### Fermi velocity and density of states near the Fermi level of crystals of space group P-3m1 from calculation

Calculations with TPSS in VASP provided the Fermi velocity and density of states near the Fermi level of the 9 crystals of space group P-3m1 listed here. The geometries were taken from an earlier relaxation with PBEsol. Only the chemical formula is needed for the mean atomic mass, so it is not a result of the calculations.

```
crystal  mean atomic mass (u)  mean Fermi velocity (×10⁵ m/s)  DOS within 0.2 eV of the Fermi level (states/eV per atom)
CuAuSn2                 124.5                          11.523                                                       0.32
Al2CdCu                  57.5                          10.185                                                       0.33
PdPtS2                   91.4                           3.919                                                       0.42
Al2CuPd                  56.0                           8.575                                                       0.44
CuPtS2                   80.7                           5.197                                                       0.50
PdPtTe2                 139.2                           5.772                                                       0.50
CrNiP2                   43.2                           2.865                                                       0.50
FePd                     81.1                           3.272                                                       0.91
NiPd                     82.6                           2.181                                                       1.80
```

- The density of states near the Fermi level and the Fermi velocity tend to run in opposite directions: a higher density of states near the Fermi level usually comes with a lower Fermi velocity.
- PdPtTe2 does not follow this tendency: its density of states near the Fermi level is higher than that of PdPtS2 (0.50 states/eV per atom compared with 0.42 states/eV per atom), yet its Fermi velocity is higher (5.772 ×10⁵ m/s compared with 3.919 ×10⁵ m/s).
- Of the crystals in the table, 4 contain copper. Their mean density of states near the Fermi level is 0.40 states/eV per atom, while the others average 0.83 states/eV per atom.
- Among these crystals, the density of states near the Fermi level is highest for NiPd, at 1.80 states/eV per atom, and lowest for CuAuSn2, at 0.32 states/eV per atom.